## Net spin moments per atom for a set of crystals of two elements

This table gathers calculated values of net spin moments per atom for 10 crystals of two elements. The calculations used LDA and were run in Quantum ESPRESSO 7.5. Structural relaxation was done separately, with PBE. Unlike the other columns, the mean atomic mass follows from the composition.

| crystal | structure | net moment per atom (μB) | mean atomic mass (u) |
|---|---|---|---|
| NiPt | P2 | 0.49 | 126.89 |
| Co3O4 | Fd-3m | 0.00 | 34.40 |
| Co2Cu | P-6m2 | 1.09 | 60.47 |
| MnHg | CsCl type | 0.00 | 127.76 |
| FeNi3 | Cu3Au type | 1.19 | 57.98 |
| Ni3Pt | Cu3Au type | 0.60 | 92.79 |
| FePd3 | Pmmm | 1.01 | 93.78 |
| TiAl | WC type | 0.00 | 37.42 |
| VO2 | P4_2/mnm | 0.31 | 27.65 |
| Ni3Pd | Pmmm | 0.59 | 70.62 |

Here the net spin moment per atom and the mean atomic mass appear largely unrelated.